# Crystals of space group I4/m and their band gaps

The following table gathers calculated band gaps for 7 crystals of space group I4/m. The calculations were performed in VASP 6.6.1 at the revTPSS level. The crystal structures had previously been relaxed with PBEsol. The mean atomic mass depends only on the formula and is therefore not a calculated quantity.

```
crystal    band gap (eV)  mean atomic mass (u)
YSc4N5               0.0                    34
Ca2ZrHfO6            4.1                    45
Mg2ZrHfO6            2.1                    41
Sr2ZrHfO6            4.0                    54
Mg2ZrSnO6            2.2                    35
Mg4ZnO5              3.4                    24
Li4NbO4              0.0                    21
```

Replacing one element by the one below it in the same group does not change the band gap in a consistent direction, as the series Mg2ZrHfO6 2.1 eV, Ca2ZrHfO6 4.1 eV, Sr2ZrHfO6 4.0 eV shows. On the whole, crystals with a higher mean atomic mass also have a larger band gap, though the tendency is not without exceptions. Compare Mg2ZrHfO6 with Mg4ZnO5: the mean atomic mass is higher for Mg2ZrHfO6 (41 u, against 24 u), whereas the band gap is smaller (2.1 eV, against 3.4 eV). Those crystals that contain hafnium, 3 in number, average 3.4 eV in band gap, whereas the rest average 1.4 eV.